# Shear modulus, formation energy and elastic constant C44 of crystals that contain silver

The table lists the shear modulus, formation energy and elastic constant C44 of 7 crystals that contain silver, as calculated with PBEsol in VASP.

| crystal | structure | shear modulus (GPa) | formation energy (eV/atom) | C44 (GPa) |
|---|---|---|---|---|
| AgAu3 | Cu3Au type | 30 | -0.05 | 43.82 |
| Cu3AgBr4 | P-43m | 8 | -0.34 | 10.42 |
| AlCu2Ag | P-3m1 | 44 | -0.02 | 46.07 |
| GaAgSe2 | I-42d | 19 | -0.41 | 23.55 |
| TaAg4 | I4/m | 39 | 0.33 | 56.77 |
| Mg2CdAg | Heusler | 23 | -0.18 | 50.35 |
| Ca3Ag3SbP2 | P-6 | 40 | -0.75 | 43.62 |

Among the crystals listed, TaAg4 has the highest formation energy, at 0.33 eV/atom, and Ca3Ag3SbP2 the lowest, at -0.75 eV/atom. Where the elastic constant C44 is higher, the formation energy is, as a rule, higher too. An exception is formed by Ca3Ag3SbP2 and Cu3AgBr4: the elastic constant C44 of Ca3Ag3SbP2 (43.62 GPa) is higher than that of Cu3AgBr4 (10.42 GPa), yet its formation energy (-0.75 eV/atom) is lower than that of Cu3AgBr4 (-0.34 eV/atom).